**Computed density, minimum direct gap and volume per atom: crystals of three elements**

In this example we computed the density, minimum direct gap and volume per atom of 10 crystals of three elements. Every calculation used PBE and was run in SIESTA.

| crystal | structure | density (g/cm³) | minimum direct gap (eV) | volume per atom (Å³) |
|---|---|---|---|---|
| MgZn2O3 | Immm | 5.616 | 2.28 | 10.0 |
| ZrTiO4 | P-4m2 | 5.164 | 2.38 | 10.9 |
| HfSiO4 | C2/m | 6.514 | 4.25 | 11.5 |
| ZnPdO2 | Pmna | 6.725 | 1.16 | 12.6 |
| La2Pt2O7 | Fd-3m | 8.644 | 1.18 | 13.6 |
| RbAlF4 | P4/mbm | 3.647 | 7.06 | 14.3 |
| La2SeO2 | P-3m1 | 6.114 | 2.75 | 21.1 |
| LaYCl6 | P-6 | 3.554 | 3.82 | 25.7 |
| CsKCl2 | Cmcm | 2.820 | 4.57 | 35.8 |
| CsAuSe | Cmcm | 5.920 | 1.91 | 38.2 |

Looking down the minimum direct gap column, we found the largest value for RbAlF4 (7.06 eV) and the smallest for ZnPdO2 (1.16 eV). As a rule, a larger minimum direct gap went along with a lower density in this table. The rule was a tendency, and it had exceptions. Not all crystals followed this. Compared with MgZn2O3, HfSiO4 had a larger minimum direct gap, 4.25 eV against 2.28 eV, and still a higher density, 6.514 g/cm³ against 5.616 g/cm³. Among the crystals, 6 contain oxygen. Their mean minimum direct gap was 2.33 eV, while the others had a mean minimum direct gap of 4.34 eV.